# Platinum-doped crystals that contain molybdenum and their substitution energy, density of states near the Fermi level and change in volume per atom

Below are 6 platinum-doped crystals that contain molybdenum. We calculated their substitution energy, density of states near the Fermi level and change in volume per atom with PBEsol, using the unnamed code.

| crystal | crystal structure | defect | substitution energy (eV) | DOS within 0.4 eV of the Fermi level (states/eV per atom) | change in volume (%) |
|---|---|---|---|---|---|
| TiCoMo | Ima2 | Pt-doped, cell of 24 atoms | −0.392 | 1.058 | 2.3 |
| RhMo | R-3m | Pt-doped, −1% biaxial strain in the (0001) plane, cell of 32 atoms | −0.280 | 0.945 | 0.2 |
| Ir3Mo | P6_3/mmc | Pt-doped, cell of 24 atoms | 0.328 | 0.658 | 0.3 |
| NiMoP | P-62m | Pt-doped, cell of 27 atoms | 0.915 | 0.646 | 2.1 |
| MoP2 | Cmc2_1 | Pt-doped, cell of 36 atoms | 2.218 | 0.232 | 0.8 |
| MoN | P6_3/mmc | Pt-doped, cell of 32 atoms | 4.542 | 0.429 | 1.3 |

Compare the substitution energy and density of states near the Fermi level columns. Mostly, where the substitution energy is higher, the density of states near the Fermi level is lower. Take Pt-doped MoN and Pt-doped MoP2. The substitution energy of Pt-doped MoN is higher (4.542 eV vs. 2.218 eV), but its density of states near the Fermi level is higher (0.429 states/eV per atom vs. 0.232 states/eV per atom). This goes against the trend. The density of states near the Fermi level spans from 0.232 states/eV per atom for Pt-doped MoP2 to 1.058 states/eV per atom for Pt-doped TiCoMo.

Defect energies here refer to the pure elements as the source and sink of atoms. The defects are neutral.